Formation energy and lattice parameter c across crystals of space group P4/mbm that contain fluorine

We calculate the formation energy and lattice parameter c of 6 crystals of space group P4/mbm that contain fluorine with PET-MAD-S 1.6, using UPET 0.3.1, and collect the results below.

| crystal | formation energy (eV/atom) | c (Å) |
|---|---|---|
| RbScF4 | −3.9033 | 6.6334 |
| RbAlF4 | −3.6693 | 6.2718 |
| KAlF4 | −3.6656 | 6.1547 |
| Tl3GeF7 | −2.3658 | 5.9475 |
| Tl3SiF7 | −2.7059 | 5.8832 |
| Cs2IF | −2.3198 | 4.2407 |

The lattice parameter c ranges from 4.2407 Å for Cs2IF up to 6.6334 Å for RbScF4. In general, where the formation energy is higher, the lattice parameter c is smaller. One exception is Tl3GeF7 compared with Tl3SiF7. Its formation energy is higher (−2.3658 eV/atom against −2.7059 eV/atom), while its lattice parameter c is larger (5.9475 Å against 5.8832 Å). Tl3GeF7 and Cs2IF have nearly the same formation energy, −2.3658 eV/atom and −2.3198 eV/atom, but clearly different lattice parameters c, 5.9475 Å and 4.2407 Å.